# Debye temperature and volume per atom across a set of crystals of three elements

The 16 crystals of three elements in the following table are characterised by their Debye temperature and volume per atom, each value being the result of a calculation with PET-OMat-S in UPET.

```
crystal            elastic Debye temperature (K)  volume per atom (Å³)
MnIrB4 (Pmm2)                                643                   8.6
FeCoNi2 (Cmmm)                               468                  11.0
Zr4VN5 (R-3m)                                628                  11.5
Co5Ni2Pt3 (P3m1)                             321                  12.6
NiCu2Pt (Cmmm)                               317                  12.7
Ti3Co4Ag (R-3m)                              363                  13.2
AlCoPt (P3m1)                                345                  13.6
Cr3Ga2Mo3 (R32)                              464                  13.7
HfNiSi2 (P4/mmm)                             346                  14.3
Ti2AlCu (Pmmm)                               435                  15.2
LuYZn17 (R3m)                                317                  16.0
CuAgSb2 (P-3m1)                              176                  22.2
GdCuSb (P6_3/mmc)                            270                  22.7
GeSn2C (P6_3mc)                              261                  22.8
Al5Sb3As2 (I-4m2)                            311                  27.4
AgBiS (Pnma)                                 111                  29.0
```

Comparing the volume per atom with the Debye temperature, one finds that a larger volume per atom goes with a lower Debye temperature in most of the table. The tendency does not hold everywhere. Compared with NiCu2Pt, Ti2AlCu has the larger volume per atom (15.2 Å³ against 12.7 Å³) but a Debye temperature that is higher, 435 K against 317 K. Another departure occurs between Cr3Ga2Mo3 and Co5Ni2Pt3. Here Cr3Ga2Mo3 combines the larger volume per atom, 13.7 Å³ as against 12.6 Å³, with a Debye temperature of 464 K that is higher than that of Co5Ni2Pt3 (321 K). Averaged over the 3 crystals that contain antimony, the volume per atom comes to 24.1 Å³, compared with 14.9 Å³ for the remainder.